Films with (100) faces compared by electron affinity, band gap and ionisation energy

Collected here are 8 films with (100) faces together with their electron affinity, band gap and ionisation energy, as calculated in the unnamed plane-wave code with HISS. All structures had been relaxed with r2SCAN before the properties were calculated with a different method.

| crystal | crystal structure | film | electron affinity (eV) | band gap (eV) | ionisation energy (eV) |
|---|---|---|---|---|---|
| RhP2(100) | P2_1/c | 10.6 Å | 5.378 | 0.395 | 5.774 |
| V2O5(100) | Pmmn | 8.8 Å | 5.181 | 3.807 | 8.988 |
| Ag2S3(100) | Fdd2 | 9.0 Å | 4.483 | 2.038 | 6.521 |
| FeAsSe(100) | P2_1/c | 10.7 Å | 4.269 | 1.384 | 5.653 |
| MgNb2S4(100) | Pnnm | 5.7 Å | 3.699 | 0.796 | 4.495 |
| Mg4NiO5(100) | C2/m | 8.6 Å | 3.544 | 0.871 | 4.414 |
| CaPdBN(100) | P4/nmm | 13.1 Å | 2.936 | 0.379 | 3.315 |
| BaSrCa2Sb2O(100) | I4mm | 4.8 Å | 1.492 | 1.185 | 2.678 |

Among these crystals, BaSrCa2Sb2O(100) has the lowest ionisation energy, 2.678 eV, and V2O5(100) the highest, 8.988 eV. The electron affinity and the ionisation energy largely go together: a larger electron affinity usually comes with a higher ionisation energy. RhP2(100) and V2O5(100) provide a counterexample. The electron affinity of RhP2(100) is larger (5.378 eV against 5.181 eV), but the ionisation energy of RhP2(100) is lower (5.774 eV against 8.988 eV).